This table brings together 8 crystals with the antifluorite structure and reports their lattice parameter a and density, which we compute with PBEsol in VASP. Unlike the other columns, the mean atomic mass needs no calculation, since the formula fixes it.

| crystal | a (Å) | mean atomic mass (u) | density (g/cm³) |
|---|---|---|---|
| K2Br | 8.16 | 52.7 | 1.9 |
| Al2Pt | 5.90 | 83.0 | 8.1 |
| Ba2C | 6.97 | 95.6 | 5.6 |
| Sr2Ir | 7.14 | 122.5 | 6.7 |
| Zn2C | 5.14 | 47.6 | 7.0 |
| Cs2As | 8.44 | 113.6 | 3.8 |
| Sr2C | 6.63 | 62.4 | 4.3 |
| Cu2O | 5.07 | 47.7 | 7.3 |

Of all entries, Cs2As shows the largest lattice parameter a (8.44 Å), while Cu2O shows the smallest (5.07 Å). The table shows a tendency for the lattice parameter a to decrease as the density increases. Compare Sr2Ir with Sr2C: the density of Sr2Ir, 6.7 g/cm³, exceeds that of Sr2C, 4.3 g/cm³, yet the lattice parameter a of Sr2Ir, 7.14 Å, is larger than the 6.63 Å of Sr2C.